The table below lists the distance to the site's neighbours and change in volume per atom of 11 point defects in crystals that contain silicon, which I calculated with MACE-MPA-0 in MACE.

| crystal | crystal structure | defect | mean distance to neighbours (Å) | change in volume (%) |
|---|---|---|---|---|
| Si3GeO8 | Cmmm | Ag-doped, cell of 48 atoms | 2.02 | 2.9 |
| Zn2SiGeP4 | I-4 | B-doped, cell of 32 atoms | 2.05 | -2.6 |
| Si5Sn3 | R3m | 16.7% Sb, +1.6% biaxial strain in the (0001) plane | 2.70 | 0.1 |
| Si | P6_3/mmc | 25% N, −1.5% biaxial strain in the (0001) plane | 2.09 | -17.9 |
| W4Si7Ge | Pm | 14.3% In | 2.74 | 4.6 |
| Si5SnC6 | P31m | Fe-doped, cell of 36 atoms | 2.00 | 0.1 |
| SiO2 | C2/c | Al-doped, cell of 24 atoms | 1.76 | 2.4 |
| TiSiN2O | P2_1 | 16.7% Sc | 2.06 | 0.4 |
| SiGeSn | P3m1 | Bi-doped, cell of 36 atoms | 2.72 | 1.7 |
| SiGe5N8 | F-43m | 3.12% C | 1.94 | 0.4 |
| Si3Sn | P-3m1 | B-doped, cell of 32 atoms | 2.15 | -2.6 |

The distance to the site's neighbours ranges from 1.76 Å for Al-doped SiO2 to 2.74 Å for W4Si7Ge with 14.3% In. The distance to the site's neighbours and the change in volume per atom do not appear to be related in any clear way here. Si with 25% N and TiSiN2O with 16.7% Sc have nearly the same distance to the site's neighbours (2.09 Å and 2.06 Å), but clearly different changes in volume per atom (-17.9 % and 0.4 %).